## Crystals that contain nitrogen compared by mean nearest-neighbour distance, formation energy and density

The table below lists the mean nearest-neighbour distance, formation energy and density of 7 crystals that contain nitrogen, calculated with PET-MAD-S 1.6 in UPET. No calculation is behind the mean atomic mass. It is fixed by the formula.

| crystal | structure | mean atomic mass (u) | mean nearest-neighbour distance (Å) | formation energy (eV/atom) | density (g/cm³) |
|---|---|---|---|---|---|
| BeSiN2 | P-6m2 | 16.28 | 1.68 | −0.26 | 2.822 |
| TaNbCN | R3m | 74.97 | 2.19 | −0.98 | 11.179 |
| GaAl3N4 | Cm | 25.84 | 1.90 | −1.40 | 4.024 |
| MgSi2GeN4 | I-4 | 26.14 | 1.86 | −0.77 | 3.885 |
| ZnSiN2 | Ima2 | 30.37 | 1.77 | −0.58 | 4.305 |
| Sc2GaN3 | C2/m | 33.61 | 2.17 | −1.51 | 5.183 |
| ZrHf5N6 | C2/m | 88.98 | 2.25 | −1.92 | 12.609 |

Crystals with a larger mean nearest-neighbour distance mostly have a lower formation energy, though not in every case. Compare TaNbCN with GaAl3N4. The mean nearest-neighbour distance of TaNbCN is larger (2.19 Å against 1.90 Å), yet its formation energy (−0.98 eV/atom) is higher than that of GaAl3N4 (−1.40 eV/atom).